The values below are calculated, not measured. They give the substitution energy and maximum gap near the Fermi level of 12 point defects in crystals that contain sulfur, from LDA runs in VASP.

<table>
<tr><th>crystal</th><th>crystal structure</th><th>defect</th><th>substitution energy (eV)</th><th>max. gap near the Fermi level (eV)</th></tr>
<tr><td>MgSnSeS</td><td>R3m</td><td>Cu-doped, cell of 28 atoms</td><td>2.52</td><td>0.28</td></tr>
<tr><td>Sn4SeS7</td><td>R3m</td><td>P-doped, cell of 24 atoms</td><td>2.24</td><td>0.34</td></tr>
<tr><td>K2PtS2</td><td>Immm</td><td>Fe-doped, cell of 35 atoms</td><td>0.99</td><td>0.38</td></tr>
<tr><td>WS2</td><td>P6_3/mmc</td><td>Te-doped, cell of 24 atoms</td><td>6.18</td><td>0.41</td></tr>
<tr><td>HfSeS</td><td>–</td><td>I-doped, sheet, cell of 27 atoms</td><td>-0.08</td><td>0.61</td></tr>
<tr><td>MgHgS2</td><td>R3m</td><td>Li-doped, cell of 28 atoms</td><td>1.56</td><td>0.84</td></tr>
<tr><td>AgGaS2</td><td>I-42d</td><td>Mg-doped, cell of 32 atoms</td><td>-1.03</td><td>0.84</td></tr>
<tr><td>ZnCdSeS</td><td>R3m</td><td>Te-doped, cell of 28 atoms</td><td>0.52</td><td>1.02</td></tr>
<tr><td>Mg3SeS2</td><td>C2/m</td><td>As-doped, +2% biaxial strain in the (11-20) plane, cell of 24 atoms</td><td>3.23</td><td>1.50</td></tr>
<tr><td>MgZn2S3</td><td>P3m1</td><td>Ga-doped, +1% biaxial strain in the (0001) plane, cell of 24 atoms</td><td>1.49</td><td>1.86</td></tr>
<tr><td>SrLi2GeS4</td><td>I-42m</td><td>Ga-doped, +0.8% biaxial strain in the (001) plane, cell of 32 atoms</td><td>0.74</td><td>2.05</td></tr>
<tr><td>ZrSO</td><td>P2_13</td><td>N-doped, cell of 24 atoms</td><td>4.85</td><td>2.20</td></tr>
</table>

In this table, the substitution energy and the maximum gap near the Fermi level show no clear relation. Te-doped WS2 has the highest substitution energy in the table, 6.18 eV. Mg-doped AgGaS2 has the lowest, -1.03 eV.